Table of mean nearest-neighbour distance and band gap for crystals of space group P-31m

The following data cover 15 crystals of space group P-31m. Their mean nearest-neighbour distance and band gap were calculated with PBEsol, using CP2K. The band gaps from PBEsol should be read as typically smaller than the measured values.

```
crystal	mean nearest-neighbour distance (Å)	band gap (eV)
BaSb2O6	2.128	2.45
SrTa2O6	2.042	4.51
Zr10Al7	2.811	0.00
Zr10Sn7	2.908	0.00
Ta2N	2.134	0.00
CdP2O6	1.777	3.98
Ta2C	2.164	0.00
Zr10Ge7	2.740	0.00
ScInCu2O4	1.916	1.12
CdAs2O6	1.910	1.92
Zr10Pb7	2.946	0.00
W2C	2.090	0.00
SrSb2O6	2.107	2.33
Ag2SnF6	2.117	0.58
CdSb2O6	2.082	0.81
```

The mean nearest-neighbour distances and band gaps broadly run in opposite directions: crystals with a larger mean nearest-neighbour distance mostly show a smaller band gap. The tendency does not hold for BaSb2O6 and CdSb2O6. Here the crystal with the larger mean nearest-neighbour distance, BaSb2O6 (2.128 Å against 2.082 Å), has the larger band gap (2.45 eV against 0.81 eV).